The following table gives the minimum direct gap and effective electron mass of 8 crystals of space group I-4, as calculated in GPAW 26.7.0 with WC. Before these calculations, the structures were relaxed with r2SCAN. The mean atomic mass is taken from the formula of each crystal and was not calculated.

\begin{tabular}{lrrr}
\hline
crystal & minimum direct gap (eV) & mean atomic mass (u) & electron mass (mₑ) \\
\hline
AlPS4 & 2.6 & 31.03 & 0.91 \\
SiGe5N8 & 2.4 & 35.95 & 0.26 \\
Si9Pb & 1.0 & 46.00 & 0.26 \\
AlGaAg2S4 & 1.4 & 55.09 & 0.18 \\
AlPSe4 & 1.6 & 62.31 & 0.66 \\
Cu2GePbS4 & 1.0 & 66.90 & 0.45 \\
AlGaAg2Se4 & 0.7 & 78.54 & 0.09 \\
AlGaAg2Te4 & 0.6 & 102.86 & 0.07 \\
\hline
\end{tabular}

In most cases, a larger minimum direct gap goes together with a larger effective electron mass. Compare SiGe5N8 and Cu2GePbS4: the minimum direct gap is larger for SiGe5N8 (2.4 eV as opposed to 1.0 eV), yet the effective electron mass of SiGe5N8 is smaller, at 0.26 mₑ against 0.45 mₑ. Taking the 3 crystals that contain gallium as one group, their mean effective electron mass is 0.11 mₑ. The remaining crystals have a mean of 0.51 mₑ.